**Point defects in crystals that contain hafnium: gap between filled and empty levels and change in volume per atom**

This entry collects gap between filled and empty levels and change in volume per atom for 16 point defects in crystals that contain hafnium. None of the values is measured: I calculated all of them in the unnamed code with r2SCAN+rVV10.

```
crystal     crystal structure                      defect  gap between filled and empty levels (eV)  change in volume (%)
HfPtSn2S8                P3m1  Se-doped, cell of 36 atoms                                      1.03                   0.7
HfSiO4               I4_1/amd  Zn-doped, cell of 48 atoms                                      0.14                   1.5
Ba2HfPbO6              P4/mmm   F-doped, cell of 40 atoms                                      0.00                   1.9
HfO2                 P4_2/nmc                    12.5% Fe                                      0.60                  −1.2
Ba3HfTi2O9               Pmm2  Pb-doped, cell of 30 atoms                                      2.74                  −0.3
ZrHf3S8                 P-3m1   Y-doped, cell of 36 atoms                                      0.00                   0.3
HfSiC2                   P3m1  Ga-doped, cell of 72 atoms                                      0.00                   0.4
BaHfN2                 P4/nmm  Ti-doped, cell of 32 atoms                                      1.49                  −1.4
SrHfO3                 I4/mcm  Zr-doped, cell of 40 atoms                                      4.63                   0.2
Hf3N4                   I-43d  Te-doped, cell of 56 atoms                                      1.36                   0.9
HfS2                CdI2 type  Mn-doped, cell of 27 atoms                                      0.73                  −1.5
CaHf2PbO6                Imm2  Sr-doped, cell of 40 atoms                                      3.81                   0.8
HfSnSe2S2                P3m1  As-doped, cell of 24 atoms                                      0.00                  −0.1
Hf2SnSe3S3               P3m1  Pb-doped, cell of 36 atoms                                      0.00                   0.8
HfSe2               CdI2 type                      25% In                                      0.00                   0.1
HfS3                   P2_1/m  Te-doped, cell of 32 atoms                                      1.17                   2.5
```

The change in volume per atom ranges from −1.5 % for Mn-doped HfS2 to 2.5 % for Te-doped HfS3. Knowing the gap between filled and empty levels of a crystal in this table tells little about its change in volume per atom.